### Computed values for point defects in crystals that contain niobium: distance to the site's neighbours and change in volume per atom

Below are the distance to the site's neighbours and change in volume per atom of 14 point defects in crystals that contain niobium. All values come from calculations with PBE in VASP.

```
crystal    crystal structure                                                             defect  mean distance to neighbours (Å)  change in volume (%)
HfNbSi2O8              I-4m2                                         In-doped, cell of 36 atoms                           1.9645                   3.3
Nb2O5                   C2/c                                          W-doped, cell of 28 atoms                           1.9718                  −0.3
K2NbBiO6               Fm-3m                                          N-doped, cell of 30 atoms                           2.1027                   1.3
Ta5NbC6                 Pmmm                                                             20% Mo                           2.2343                  −1.1
Ta2Nb3N5                Amm2                                                              10% C                           2.2344                   0.4
TiTaNb2C4               P2/m                                                           12.5% Hf                           2.2572                   0.7
Ta2Nb3CN4               P3m1                                          O-doped, cell of 40 atoms                           2.2648                  −0.2
NbNiSi          half-Heusler                                         Zr-doped, cell of 24 atoms                           2.5039                   0.9
TaNbP2                    Cm                                                           16.7% Mo                           2.5114                  −0.9
NbP                   I4_1md  As-doped, −2% biaxial strain in the (001) plane, cell of 36 atoms                           2.5677                   0.4
TaNbAsP                   Cm                                                           16.7% Si                           2.5762                   0.4
NbAs                  I4_1md                                                             10% Zr                           2.6865                   1.4
NbSi2                 P6_422                                         Ta-doped, cell of 27 atoms                           2.7174                   0.0
Ta3Nb3Ga4               Amm2                                                           12.5% Sn                           2.7781                   2.3
```

Sorting the crystals by distance to the site's neighbours leaves the change in volume per atom without any clear order, so the two appear unrelated in this set. Zr-doped NbNiSi and TaNbP2 with 16.7% Mo almost share a distance to the site's neighbours (2.5039 Å, 2.5114 Å), while their change in volume per atom values, 0.9 % and −0.9 %, lie clearly apart. No crystal in the table has a change in volume per atom above that of In-doped HfNbSi2O8, which is 3.3 %, and none has one below that of Ta5NbC6 with 20% Mo, which is −1.1 %.